We worked through 6 crystals of space group Pmm2 that contain palladium in Quantum ESPRESSO 7.5, computing the Fermi velocity, degree of spin polarisation near the Fermi level and formation energy of each with PBE, and the results went into the table below.

<table>
<tr><th>crystal</th><th>mean Fermi velocity (×10⁵ m/s)</th><th>degree of spin polarisation (%)</th><th>formation energy (eV/atom)</th></tr>
<tr><td>Ni2PdPt</td><td>1.997</td><td>76.5</td><td>−0.0153</td></tr>
<tr><td>Co2NiPd</td><td>2.766</td><td>71.8</td><td>0.0622</td></tr>
<tr><td>CoNiPd2</td><td>2.780</td><td>75.1</td><td>0.0351</td></tr>
<tr><td>MnCoCuPd</td><td>3.030</td><td>60.9</td><td>0.0474</td></tr>
<tr><td>MnCoNiPd</td><td>3.031</td><td>55.6</td><td>−0.0132</td></tr>
<tr><td>MnCoPdPt</td><td>3.045</td><td>49.1</td><td>−0.1372</td></tr>
</table>

On the whole, degree of spin polarisation near the Fermi level and Fermi velocity pulled in opposite directions here. Where the degree of spin polarisation near the Fermi level was higher, the Fermi velocity was mostly lower. Take CoNiPd2 and Co2NiPd. CoNiPd2 had a higher degree of spin polarisation near the Fermi level (75.1 % vs. 71.8 %) but a higher Fermi velocity (2.780 ×10⁵ m/s vs. 2.766 ×10⁵ m/s), which went against the trend. Of all the crystals, Ni2PdPt had the highest degree of spin polarisation near the Fermi level, 76.5 %, and MnCoPdPt had the lowest degree of spin polarisation near the Fermi level, 49.1 %.